The minimum direct gap, density and volume per atom shown in the table for 10 crystals that contain titanium are not measured but computed, using revPBE as implemented in SIESTA. The mean atomic mass requires no calculation of the crystal at all, since it follows from the formula.

```
crystal       structure  minimum direct gap (eV)  mean atomic mass (u)  density (g/cm³)  volume per atom (Å³)
TiPtSi     half-Heusler                    1.757                  90.3             8.64                  17.4
PbTiO3              R32                    0.668                  60.6             7.06                  14.3
LaTi2TaO8         I-4m2                    2.574                  45.3             5.54                  13.6
Li2TiWO6           P4/m                    1.825                  34.2             5.16                  11.0
TiO2             P2_1/c                    2.338                  26.6             4.35                  10.2
TiO2           P4_2/mnm                    1.789                  26.6             4.08                  10.8
MgTiAl2O6           R-3                    3.273                  22.2             3.55                  10.4
TiSiC2           P6_3mc                    1.283                  25.0             3.43                  12.1
Ti2GeO6            C222                    3.597                  29.4             2.50                  19.5
TiO2             P3_221                    3.376                  26.6             2.18                  20.3
```

TiPtSi stands out with a density of 8.64 g/cm³, the highest in the table, while the density of TiO2 (P3_221), at 2.18 g/cm³, is the lowest. Crystals with a higher mean atomic mass tend to have a higher density as well, although this is a tendency rather than a strict rule.

TiO2 (P3_221) and MgTiAl2O6 run against this tendency. TiO2 (P3_221) has the higher mean atomic mass (26.6 u against 22.2 u), while its density of 2.18 g/cm³ is lower than the 3.55 g/cm³ of MgTiAl2O6. TiO2 (P3_221) is the less dense of the two even though its atoms are heavier. The reason is that they take up more room, with a volume per atom of 20.3 Å³ against 10.4 Å³ for MgTiAl2O6. Since density is the mean atomic mass divided by the volume per atom, the extra volume more than cancels the extra mass. revPBE usually gives volumes slightly larger than measured ones, and so densities that are slightly too low.